GPAW calculations with TASK give the minimum direct gap and effective hole mass of the 7 crystals that contain silicon listed here. All crystal structures had been relaxed with HSE06 prior to these calculations.

```
crystal      structure  minimum direct gap (eV)  hole mass (mₑ)
SiGe             P-6m2                    1.429           0.199
CdCuAgSiTe4        I-4                    1.126           0.288
CdSiP2           I-42d                    2.112           0.323
SrAu2SiS4         I222                    3.208           0.659
CaAu2SiS4         I222                    3.324           0.665
Au2SiPbS4         I222                    2.688           0.825
MgCuAgSiS4         I-4                    2.914           0.991
```

Where the minimum direct gap is larger, the effective hole mass is usually larger too. Counter to this, the effective hole mass of SrAu2SiS4 (0.659 mₑ) is smaller than that of Au2SiPbS4 (0.825 mₑ), although SrAu2SiS4 has the larger minimum direct gap (3.208 eV against 2.688 eV). CaAu2SiS4 likewise departs from the trend relative to MgCuAgSiS4, combining a larger minimum direct gap (3.324 eV vs. 2.914 eV) with a smaller effective hole mass (0.665 mₑ vs. 0.991 mₑ). The effective hole mass ranges from 0.199 mₑ for SiGe to 0.991 mₑ for MgCuAgSiS4. The 4 crystals that contain sulfur have a mean effective hole mass of 0.785 mₑ, against 0.270 mₑ for the rest.